### Crystals that contain indium: elastic constant C13, elastic constant C44, bulk modulus and Young's modulus

I calculated the elastic constant C13, elastic constant C44, bulk modulus and Young's modulus of 10 crystals that contain indium with MACE-MPA-0 in MACE, and the table below lists the results.

```
crystal	C13 (GPa)	C44 (GPa)	bulk modulus (GPa)	Young's modulus (GPa)
Ga2InBSb4 (P3m1)	32.6	20.3	51.82	59.7
AlGaIn2As4 (P-42m)	50.4	38.0	59.25	66.6
Ga2In5Sb7 (R3m)	24.2	16.3	42.70	49.7
Ga3InCd2O8 (R-3m)	91.2	41.9	138.62	129.8
ZrZn2In (P4/mmm)	63.2	70.8	96.45	150.1
InCu2Au2Sb (I4mm)	73.5	18.6	81.31	55.1
Ga3InB4O12 (R32)	83.2	44.4	169.04	187.2
LiMg2Sc3In2 (P-4m2)	42.8	55.0	50.41	78.7
Sc4GaIn (P-6m2)	35.6	51.1	68.10	102.3
Al5InSbN5 (P3m1)	71.5	24.1	106.63	108.2
```

In this set the Young's modulus is lowest for Ga2In5Sb7 (49.7 GPa) and highest for Ga3InB4O12 (187.2 GPa). Where the Young's modulus is higher, the bulk modulus tends to be higher too, with some exceptions. An exception I find is LiMg2Sc3In2, whose Young's modulus (78.7 GPa) is higher than that of InCu2Au2Sb (55.1 GPa) while its bulk modulus (50.41 GPa) is lower than that of InCu2Au2Sb (81.31 GPa). Mean Young's modulus: 68.2 GPa over the 4 crystals that contain antimony, 119.1 GPa over the rest. Some of these crystals exist only on paper, and calculations like these do not show which of them can be made.